### Lattice parameter a, density and band gap of crystals with the spinel structure that contain selenium

We calculate the lattice parameter a, density and band gap of 6 crystals with the spinel structure that contain selenium with LDA in VASP, and the following table reports the results.

\begin{tabular}{lrrr}
\hline
crystal & a (Å) & density (g/cm³) & band gap (eV) \\
\hline
CaY2Se4 & 11.75 & 4.37 & 1.93 \\
Al2CdSe4 & 10.74 & 5.17 & 1.45 \\
Y2CdSe4 & 11.51 & 5.28 & 0.39 \\
MgMn2Se4 & 10.30 & 5.47 & 0.00 \\
ZnCr2Se4 & 10.30 & 5.89 & 0.00 \\
Cr2CuSe4 & 10.11 & 6.21 & 0.00 \\
\hline
\end{tabular}

On the whole, the density falls as the lattice parameter a rises, although the trend admits exceptions. Compare Y2CdSe4 with Al2CdSe4. The lattice parameter a of Y2CdSe4 is larger (11.51 Å against 10.74 Å), while its density is higher (5.28 g/cm³ against 5.17 g/cm³).